This table covers 6 selenium vacancies. Its columns hold the maximum gap near the Fermi level, outward shift of the neighbours and maximum shift of a host atom, which we obtain from rev-vdW-DF2 calculations in CP2K.

\begin{tabular}{lrrrrr}
\hline
crystal & crystal structure & defect & max. gap near the Fermi level (eV) & mean outward shift of neighbours (Å) & max. shift of a host atom (Å) \\
\hline
WMoSe4 & P-6m2 & Se vacancy (next to 3 Mo), cell of 23 atoms & 0.2 & 0.0 & 0.1 \\
WMoTe2Se2 & P-6m2 & Se vacancy, cell of 23 atoms & 0.2 & -0.1 & 0.1 \\
WMoSe3S & P3m1 & Se vacancy (site 3 of 3), cell of 23 atoms & 0.3 & -0.1 & 0.1 \\
Se & P3\_121 & Se vacancy, +3\% biaxial strain in the (0001) plane, cell of 26 atoms & 0.4 & -0.2 & 0.2 \\
Ge2Sb2Se5 & – & Se vacancy (next to 3 Ge and 3 Sb), sheet, cell of 35 atoms & 0.2 & -0.1 & 0.3 \\
In2SeS & R3m & Se vacancy, cell of 27 atoms & 0.8 & -0.3 & 0.4 \\
\hline
\end{tabular}

On the whole, the crystals with the larger outward shift of the neighbours have the smaller maximum gap near the Fermi level. Of all entries, the Se vacancy in WMoSe4 shows the largest outward shift of the neighbours (0.0 Å), while the Se vacancy in In2SeS shows the smallest outward shift of the neighbours (−0.3 Å).